Calculations with PBE in VASP gave the minimum direct gap, volume per atom and density of 11 crystals of space group P4/mmm, which are collected in the table. The column for mean atomic mass is obtained from the formula of each crystal and not from the calculations.

```
crystal     minimum direct gap (eV)  mean atomic mass (u)  volume per atom (Å³)  density (g/cm³)
La2AlGaO6                     3.604                    47                11.539              6.8
Ba3Hf2SnO9                    2.616                    69                14.777              7.7
GaAlN2                        2.028                    31                 9.115              5.7
LiAgF2                        1.997                    38                13.690              4.6
Tl2IBr                        1.975                   154                36.265              7.0
CsLaNb2O7                     1.881                    52                16.105              5.3
CsYTi2O6                      1.731                    41                12.478              5.5
HfTi2Pb3O9                    1.653                    69                13.153              8.8
Sc2AlGaN4                     0.711                    30                10.514              4.8
BaCaMg2O4                     0.619                    36                14.610              4.1
KLaHf2Se6                     0.585                   101                28.124              6.0
```

A higher density mostly goes together with a higher mean atomic mass in this table. An exception is found in GaAlN2 and LiAgF2: the density of GaAlN2 is higher (5.7 g/cm³ against 4.6 g/cm³), but its mean atomic mass of 31 u is lower than the 38 u of LiAgF2. LiAgF2 is the less dense of the two even though its atoms are heavier. The reason is that they take up more room, with a volume per atom of 13.690 Å³ against 9.115 Å³ for GaAlN2. Since density is the mean atomic mass divided by the volume per atom, the larger volume outweighs the heavier atoms. The tendency is broken by HfTi2Pb3O9 and Tl2IBr as well. The density is higher for HfTi2Pb3O9 (8.8 g/cm³) than for Tl2IBr (7.0 g/cm³), while the mean atomic mass of HfTi2Pb3O9 (69 u) is lower than the mean atomic mass of Tl2IBr (154 u). Although the atoms of Tl2IBr are heavier on average than those of HfTi2Pb3O9, Tl2IBr has the lower density. This follows from its volume per atom, 36.265 Å³, compared with 13.153 Å³ for HfTi2Pb3O9. Density is mean atomic mass over volume per atom, and here the difference in volume is the larger effect. The density ranges from 4.1 g/cm³ for BaCaMg2O4 to 8.8 g/cm³ for HfTi2Pb3O9. These results say nothing about whether every crystal listed can be synthesised. Several exist only on paper.